### Memo on surface energy and mean nearest-neighbour distance of films that contain gallium

Below are the surface energy and mean nearest-neighbour distance for 7 films that contain gallium. All values come from MACE-MPA-0 calculations that I ran in MACE.

| crystal | crystal structure | film | surface energy (J/m²) | mean nearest-neighbour distance (Å) |
|---|---|---|---|---|
| ScNbGa2(110) | P4/mmm | 6.1 Å | 1.29 | 2.8332 |
| MgScGaO4(11-20) | R3m | 8.2 Å | 1.10 | 1.9557 |
| AlGa2P3(11-20) | P3m1 | 7.7 Å | 0.75 | 2.3427 |
| Li3AlGa2O6(010) | Cm | 13.8 Å | 0.72 | 1.8088 |
| Ga3SbAs2(010) | Imm2 | 12.4 Å | 0.56 | 2.5100 |
| Al3Ga2Sb4As(11-20) | R3m | 4.3 Å | 0.43 | 2.5891 |
| AlGaIn2Sb4(11-20) | R3m | 9.1 Å | 0.40 | 2.7321 |

No crystal in the table exceeds ScNbGa2(110) in surface energy (1.29 J/m²), and none falls below AlGaIn2Sb4(11-20) (0.40 J/m²). Surface energy and mean nearest-neighbour distance do not appear to be related in any obvious way here. Taking only the 3 crystals that contain antimony, I get a mean surface energy of 0.46 J/m², compared with 0.97 J/m² for all other entries.